The following table contains minimum direct gaps for 16 crystals that contain arsenic. The values were calculated with GPAW at the HSE06@PBE level. All crystal structures had first been relaxed with PBE before the values were calculated. The mean atomic mass is not a result of the calculations but follows directly from the formula.

<table>
<tr><th>crystal</th><th>structure</th><th>mean atomic mass (u)</th><th>minimum direct gap (eV)</th></tr>
<tr><td>In4AsP3</td><td>Amm2</td><td>78</td><td>0.753</td></tr>
<tr><td>GaIn2AsP2</td><td>P3m1</td><td>73</td><td>0.822</td></tr>
<tr><td>Al2InSbAs2</td><td>Imm2</td><td>73</td><td>0.908</td></tr>
<tr><td>Al3Ga3As5N</td><td>Pmm2</td><td>57</td><td>1.196</td></tr>
<tr><td>ZnGeAsP</td><td>I2_12_12_1</td><td>61</td><td>1.296</td></tr>
<tr><td>Al4SbAs3</td><td>P-43m</td><td>57</td><td>1.337</td></tr>
<tr><td>Hf2As2S</td><td>P-3m1</td><td>108</td><td>1.441</td></tr>
<tr><td>AuSn2AsO6</td><td>Pmm2</td><td>61</td><td>1.561</td></tr>
<tr><td>Al3In2As3P2</td><td>Cm</td><td>60</td><td>1.789</td></tr>
<tr><td>AlGaBAs3</td><td>C222_1</td><td>55</td><td>1.806</td></tr>
<tr><td>Al4In3As2P5</td><td>Cm</td><td>54</td><td>1.856</td></tr>
<tr><td>Ga4AsP3</td><td>Amm2</td><td>56</td><td>1.913</td></tr>
<tr><td>GaAl3As4</td><td>P-4m2</td><td>56</td><td>1.991</td></tr>
<tr><td>B6As5N</td><td>P31m</td><td>38</td><td>2.250</td></tr>
<tr><td>SiAs2O7</td><td>P6_3/m</td><td>29</td><td>4.833</td></tr>
<tr><td>Al4As3PO16</td><td>I-4</td><td>26</td><td>6.307</td></tr>
</table>

Crystals with a higher mean atomic mass tend to have a smaller minimum direct gap. Against this trend, the minimum direct gap of Hf2As2S (1.441 eV) is larger than that of Al3Ga3As5N (1.196 eV), even though the mean atomic mass of Hf2As2S (108 u) is higher than that of Al3Ga3As5N (57 u).